**Computed formation energy, density of states near the Fermi level and volume per atom of crystals of two elements**

The table that follows gives calculated values of formation energy, density of states near the Fermi level and volume per atom for 9 crystals of two elements. All calculations were run in VASP 6.6.1 with RPBE.

\begin{tabular}{lrrr}
\hline
crystal & formation energy (eV/atom) & DOS within 0.2 eV of the Fermi level (states/eV per atom) & volume per atom (Å³) \\
\hline
MoGe2 (I4/mmm) & -0.10 & 0.26 & 15.66 \\
MoN (NiAs type) & -0.24 & 0.50 & 10.21 \\
TaW7 (C2/m) & -0.05 & 0.39 & 16.38 \\
CrW7 (C2/m) & 0.04 & 0.52 & 15.66 \\
TaSi2 (I4/mmm) & -0.37 & 0.28 & 14.95 \\
Mn3Ir (P6\_3/mmc) & -0.12 & 1.13 & 11.84 \\
MgO2 (I4\_1/amd) & -0.72 & 1.87 & 13.36 \\
W7Mo (C2/m) & 0.00 & 0.48 & 16.11 \\
NbB (Cmcm) & -0.80 & 0.24 & 11.61 \\
\hline
\end{tabular}

Where the formation energy is higher, the volume per atom is usually larger too. Counter to this trend, the formation energy of MoN (−0.24 eV/atom) is higher than that of MgO2 (−0.72 eV/atom), and yet the volume per atom of MoN (10.21 Å³) is smaller than that of MgO2 (13.36 Å³). At the upper end of the volume per atom values stands TaW7 with 16.38 Å³. The lower end is held by MoN, with 10.21 Å³. Slightly too large volumes, and therefore slightly too low densities, are usual for RPBE.